Ionisation energy, minimum direct gap and electron affinity for a set of films that contain germanium

The ionisation energy, minimum direct gap and electron affinity of 9 films that contain germanium were calculated with PBE in GPAW, and the results are collected in the following table. Prior to these calculations, all structures were relaxed with PBEsol.

| crystal | crystal structure | film | ionisation energy (eV) | minimum direct gap (eV) | electron affinity (eV) |
|---|---|---|---|---|---|
| GeSnTe2(010) | Cm | 8.6 Å | 4.4 | 0.7 | 3.77 |
| Si3Ge2Sn(100) | Imm2 | 8.0 Å, H-capped | 4.4 | 0.9 | 3.55 |
| SiGe2Pb(11-20) | R3m | 4.2 Å | 4.6 | 0.6 | 4.24 |
| Ge2TeS(11-20) | R3m | 10.0 Å | 4.7 | 0.6 | 4.08 |
| Ge3TeSeS(11-20) | P3m1 | 9.9 Å | 4.7 | 0.8 | 4.11 |
| GeSnSeS(110) | Pmc2_1 | 8.8 Å | 4.8 | 1.1 | 3.83 |
| BeGeAs2(11-20) | P3m1 | 3.8 Å | 5.4 | 1.7 | 3.91 |
| SiGeN2O(010) | Cc | 8.5 Å | 6.6 | 2.4 | 4.15 |
| GeO2(0001) | P3_221 | 9.5 Å | 8.2 | 3.7 | 4.60 |

Ionisation energy and minimum direct gap are positively correlated in this set: crystals whose ionisation energy is higher mostly have a larger minimum direct gap. Compared with Si3Ge2Sn(100), Ge2TeS(11-20) combines a higher ionisation energy (4.7 eV versus 4.4 eV) with a smaller minimum direct gap (0.6 eV versus 0.9 eV), contrary to the tendency stated above. Averaged over the 3 crystals that contain tin, the ionisation energy is 4.5 eV. For the remaining crystals the mean is 5.7 eV.